Table: electron affinity, mean nearest-neighbour distance and band gap of single layers that contain oxygen

The table lists electron affinity, mean nearest-neighbour distance and band gap for 9 single layers that contain oxygen, calculated with PBE+D3(BJ) in GPAW 26.7.0.

| crystal | electron affinity (eV) | mean nearest-neighbour distance (Å) | band gap (eV) |
|---|---|---|---|
| AlOF | 2.191 | 1.859 | 5.724 |
| SbPO4 | 2.311 | 1.633 | 4.386 |
| Si2CO2 | 4.523 | 1.726 | 2.676 |
| BiClO | 4.656 | 2.570 | 2.756 |
| BiIO | 4.674 | 2.693 | 1.591 |
| InBrO | 4.756 | 2.330 | 2.409 |
| V2WMoO10 | 5.457 | 1.719 | 0.288 |
| ZrMo2O8 | 5.543 | 1.782 | 3.262 |
| NiO2 | 6.814 | 1.880 | 1.313 |

Knowing the mean nearest-neighbour distance of a crystal here says little about its band gap.